For 9 crystals of three elements, the minimum direct gap and formation energy were calculated with PBEsol, using GPAW, and the results are collected in the following table. The column of mean atomic masses was derived from the formulas, not from the calculations.

| crystal | structure | minimum direct gap (eV) | mean atomic mass (u) | formation energy (eV/atom) |
|---|---|---|---|---|
| GeCO4 | P2 | 3.877 | 24.77 | -1.260 |
| LiZnAs | half-Heusler | 0.654 | 49.08 | -0.492 |
| Sc2InN3 | P-3m1 | 2.060 | 41.13 | -1.303 |
| Cs2PtC2 | P-3m1 | 1.252 | 96.98 | -0.042 |
| MgSiO3 | C2/c | 4.786 | 20.08 | -2.827 |
| MgHg2S3 | Pmn2_1 | 0.324 | 86.94 | -0.618 |
| SiSn6O8 | P6_3mc | 1.628 | 57.89 | -1.609 |
| MgHg2S3 | P3m1 | 0.273 | 86.94 | -0.617 |
| La2AsN | P3m1 | 1.178 | 91.69 | -1.003 |

As a rule, though not without exceptions, the formation energy is lower for those crystals whose minimum direct gap is larger. An exception to this is found in Cs2PtC2 and MgHg2S3 (Pmn2_1). The minimum direct gap of Cs2PtC2 is larger (1.252 eV against 0.324 eV), yet its formation energy is higher, at -0.042 eV/atom compared with -0.618 eV/atom. The largest minimum direct gap in the table is found for MgSiO3, at 4.786 eV, and the smallest minimum direct gap for MgHg2S3 (P3m1), at 0.273 eV. The 3 crystals that contain oxygen have a mean minimum direct gap of 3.430 eV, whereas the mean for the others is 0.957 eV.